## Computed mean nearest-neighbour distance, density and formation energy of crystals of space group P4_2/mnm

The table lists the mean nearest-neighbour distance, density and formation energy of 8 crystals of space group P4_2/mnm, which we calculate with MACE-MPA-0+D3(BJ) in MACE 0.3.16.

| crystal | mean nearest-neighbour distance (Å) | density (g/cm³) | formation energy (eV/atom) |
|---|---|---|---|
| HfO2 | 2.0893 | 9.27 | -3.76 |
| TiO2 | 1.9527 | 4.22 | -3.22 |
| SrLi4B2O6 | 1.6529 | 2.78 | -2.63 |
| Al2TeO6 | 1.9063 | 5.24 | -2.42 |
| SnO2 | 2.0743 | 6.77 | -1.94 |
| ZnO | 1.9569 | 5.31 | -1.53 |
| MgBi2O6 | 2.0910 | 7.61 | -1.50 |
| In3Ru | 2.6594 | 8.38 | -0.12 |

The table places In3Ru at the top in mean nearest-neighbour distance, with 2.6594 Å, and SrLi4B2O6 at the bottom, with 1.6529 Å. Crystals with a larger mean nearest-neighbour distance mostly have a higher density as well. TiO2 and Al2TeO6 run against this tendency: TiO2 has the larger mean nearest-neighbour distance of the two (1.9527 Å against 1.9063 Å), yet its density, 4.22 g/cm³, is lower than that of Al2TeO6, 5.24 g/cm³.